Using GPAW at the PBE level, we calculated the volume per atom, formation energy and density of states near the Fermi level of 7 crystals of space group P2_1/m. The table summarizes the results.

```
crystal	volume per atom (Å³)	formation energy (eV/atom)	DOS within 0.2 eV of the Fermi level (states/eV per atom)
Zr2SiGe	18.31	-0.889	0.260
TaNbSe3	20.51	-0.814	0.446
PtIrSiGe	15.71	-0.567	0.156
NiIrSiGe	14.31	-0.462	0.287
NiRuSiGe	13.86	-0.399	0.376
Ru2SiGe	14.36	-0.373	0.736
Ge3C	18.04	0.826	0.188
```

Across these crystals, the volume per atom does not follow the density of states near the Fermi level in any evident way. The highest density of states near the Fermi level belongs to Ru2SiGe (0.736 states/eV per atom), the lowest to PtIrSiGe (0.156 states/eV per atom).